## How crystals that contain yttrium compare in net spin moment per atom, volume per atom and density

For 14 crystals that contain yttrium, we calculate the net spin moment per atom, volume per atom and density with PBEsol, running the calculations in the unnamed code, and collect the results in the table below. We take the mean atomic mass straight from each formula rather than from the calculations.

```
crystal            net moment per atom (μB)  volume per atom (Å³)  mean atomic mass (u)  density (g/cm³)
Na2CeYSe4 (C2/m)                      0.125                 25.83                  73.9              4.7
YTi2Si2 (P-3m1)                       0.332                 20.23                  48.2              4.0
TbYAl8 (Imm2)                         0.576                 18.55                  46.4              4.2
YHf3Mn3Ge6 (P6mm)                     0.423                 17.02                  94.2              9.2
YMn6Sn6 (P6/mmm)                      0.954                 16.97                  87.0              8.5
YCo2Au2As2 (Pm)                       0.023                 16.35                 107.2             10.9
Y2MnCo2Ni (Pmma)                      0.457                 14.87                  68.2              7.6
Y2AlGaCo8 (Cmmm)                      0.674                 13.68                  62.2              7.5
LaYV2O6 (P-3m1)                       0.354                 12.96                  42.6              5.5
Y2CrCoO6 (P-6m2)                      0.463                 11.98                  38.5              5.3
Y2CoNiO6 (P-6m2)                      0.216                 11.81                  39.1              5.5
CeYNi6B4 (P6/mmm)                     0.061                 10.99                  52.0              7.9
Y2Mn2O7 (Fd-3m)                       0.545                 10.86                  36.3              5.6
GdY3Al4O12 (Pm)                       0.350                 10.18                  36.2              5.9
```

No crystal here has a net spin moment per atom above that of YMn6Sn6, 0.954 μB, and none falls below that of YCo2Au2As2, 0.023 μB. The mean atomic mass and the net spin moment per atom show no clear relation in this table. The 4 crystals that contain manganese have a mean net spin moment per atom of 0.595 μB, while the others average 0.317 μB.